We calculated the surface energy and density of states near the Fermi level of 10 films with (100) faces with r2SCAN as implemented in VASP, and the table that follows reports the values obtained.

| crystal | crystal structure | film | surface energy (J/m²) | DOS within 0.2 eV of the Fermi level (states/eV per atom) |
|---|---|---|---|---|
| KHg2(100) | Imma | 7.6 Å | 0.30 | 0.433 |
| CsAgF3(100) | I4/mcm | 12.6 Å | 0.36 | 0.226 |
| Sr2Cu3O5(100) | Cmmm | 7.8 Å | 1.04 | 0.733 |
| LuCoCuP2(100) | I-4m2 | 3.8 Å | 1.20 | 0.292 |
| CrP2(100) | C2/m | 3.5 Å | 1.37 | 0.650 |
| GaNi7P2(100) | I4/mmm | 5.4 Å | 1.85 | 0.569 |
| CoP(100) | Pnma | 12.5 Å | 2.12 | 0.483 |
| MgAlB4(100) | Immm | 9.1 Å | 2.67 | 0.162 |
| HfVSi(100) | P4/nmm | 3.6 Å | 2.71 | 1.099 |
| Hf2Si(100) | I4/mcm | 13.0 Å | 2.80 | 0.561 |

In the present set, the surface energy varies without any clear dependence on the density of states near the Fermi level. Within the table, Hf2Si(100) has the highest surface energy, at 2.80 J/m², while KHg2(100) has the lowest, at 0.30 J/m².